A table of crystals that contain oxygen with band gaps

We ran PBEsol in FLEUR on 10 crystals that contain oxygen. What came out is the band gaps you see in the table. One thing to know: the crystal structures came from an earlier relaxation with r2SCAN. The mean atomic mass is here for reference. It's fixed by the formula, not computed.

```
crystal	structure	mean atomic mass (u)	band gap (eV)
Zr3O	R-3c	72.42	0.0
IrO2	fluorite	74.74	0.0
ZnO	P4_2/mnm	40.69	0.7
SnO2	P4_2/nmc	50.24	1.0
NbNO	C2/m	40.97	1.6
YCuO2	R-3m	46.11	2.6
YNbO4	P2_1	40.97	2.7
BaSrZr2O6	P4/mmm	50.34	3.2
Ca2ZrHfO6	P4/mmm	44.59	3.4
Ba2ZrSnO6	Fm-3m	58.06	4.1
```

What about the band gap and the mean atomic mass? In this table I don't see a clear link between them.